The table lists the maximum atomic spin moment and maximum gap near the Fermi level of 9 point defects in crystals that contain cadmium, calculated with r2SCAN in GPAW.

```
crystal	crystal structure	defect	max. spin moment of an atom (μB)	max. gap near the Fermi level (eV)
Cr2CdSe4	spinel	Cd-on-Cr antisite, cell of 28 atoms	2.92	0.5
CdTe	zinc blende	Sn-doped, cell of 32 atoms	0.32	0.5
CdS	wurtzite	Au-doped, cell of 36 atoms	0.27	1.1
ZnCd2SeS2	Imm2	Au-doped, cell of 30 atoms	0.25	1.0
Mg4CdSe5	R3m	Mg vacancy (site 3 of 4), cell of 29 atoms	0.20	2.2
CdP2	Pna2_1	P vacancy (site 1 of 2), cell of 23 atoms	0.18	0.6
CdCO3	R-3c	25% B	0.17	3.0
CdSiAs2	I-42d	Au-doped, cell of 40 atoms	0.14	0.7
NaCdP	P6_3mc	P interstitial, cell of 25 atoms	0.13	0.3
```

Sorting by the maximum gap near the Fermi level gives no recognizable order in the maximum atomic spin moment. The mean maximum atomic spin moment is 1.12 μB among the 3 crystals that contain selenium and 0.20 μB among the others.